The table lists ionisation energy and electron affinity for 12 films with (11-20) faces. All values were calculated with r2SCAN in VASP 6.6.1. Before these calculations, each structure was relaxed with PBEsol.

\begin{tabular}{lrrrr}
\hline
crystal & crystal structure & film & ionisation energy (eV) & electron affinity (eV) \\
\hline
Zn3Cd2SeS4(11-20) & R3m & 4.0 Å & 6.21 & 3.4 \\
MgZnSeS(11-20) & R3m & 6.0 Å & 6.15 & 3.1 \\
Ga3AsP2(11-20) & P3m1 & 5.8 Å & 5.46 & 4.9 \\
AlBN2(11-20) & P3m1 & 10.0 Å & 5.18 & 2.2 \\
AlBAs2(11-20) & R3m & 9.2 Å & 5.13 & 4.5 \\
TaGe2Sb(11-20) & R3m & 3.7 Å & 4.98 & 4.4 \\
InAlSb2(11-20) & R3m & 9.0 Å & 4.96 & 4.0 \\
B2PN(11-20) & R3m & 8.7 Å & 4.95 & 4.5 \\
Ge3TeSeS(11-20) & P3m1 & 7.9 Å & 4.87 & 4.0 \\
Ge4SnTe2S3(11-20) & R3m & 6.0 Å & 4.76 & 4.1 \\
Hg5Ge3Pb2S5(11-20) & – & 9 Å, Pb at the surface & 4.21 & 3.4 \\
BaLiBi(11-20) & P-6m2 & 7.3 Å & 3.10 & 3.0 \\
\hline
\end{tabular}

At the top for ionisation energy stands Zn3Cd2SeS4(11-20), with 6.21 eV. At the bottom stands BaLiBi(11-20), with 3.10 eV. Across these rows, electron affinity and ionisation energy vary without a clear pattern. The crystals that contain selenium, 3 of them, have a mean ionisation energy of 5.74 eV. For those that do not, it is 4.75 eV.